Calculated maximum shift of a host atom, outward shift of the neighbours and defect formation energy for aluminium vacancies in crystals that contain phosphorus

The rows hold 8 aluminium vacancies in crystals that contain phosphorus. Their maximum shift of a host atom, outward shift of the neighbours and defect formation energy are calculated values, obtained with r2SCAN in VASP 6.6.1.

| crystal | crystal structure | defect | max. shift of a host atom (Å) | mean outward shift of neighbours (Å) | defect formation energy (eV) |
|---|---|---|---|---|---|
| Al2AsP | P3m1 | Al vacancy (site 5 of 6), cell of 47 atoms | 0.3 | 0.08 | 5.069 |
| AlIn2AsP2 | Imm2 | Al vacancy, cell of 29 atoms | 0.2 | -0.16 | 5.101 |
| Al5GaP6 | Cm | Al vacancy (site 2 of 5), cell of 35 atoms | 0.0 | 0.01 | 5.400 |
| Al2PN | R-3m | Al vacancy, cell of 27 atoms | 0.6 | -0.01 | -1.689 |
| AlGa2Sb2P | P3m1 | Al vacancy, cell of 23 atoms | 0.3 | -0.26 | 2.405 |
| AlP | Pa-3 | Al vacancy, cell of 31 atoms | 0.5 | 0.13 | 4.167 |
| Al5B2P7 | Imm2 | Al vacancy (site 1 of 3), cell of 27 atoms | 0.5 | -0.27 | 3.799 |
| Al5AsP4 | Imm2 | Al vacancy (next to 1 As and 3 P), cell of 29 atoms | 0.1 | 0.01 | 5.218 |

The defect formation energy ranges from -1.689 eV for the Al vacancy in Al2PN to 5.400 eV for the Al vacancy in Al5GaP6. Sort the rows by defect formation energy, and the maximum shift of a host atom mostly falls. The Al vacancy in AlP breaks the tendency. With 4.167 eV, its defect formation energy is higher than the 2.405 eV of the Al vacancy in AlGa2Sb2P. Its maximum shift of a host atom of 0.5 Å is larger than the 0.3 Å of the Al vacancy in AlGa2Sb2P. The crystals that contain arsenic, 3 of them, have a mean defect formation energy of 5.129 eV. For those that do not, it is 2.816 eV.

Neutral defects only. Each energy assumes atoms are exchanged with the pure elements.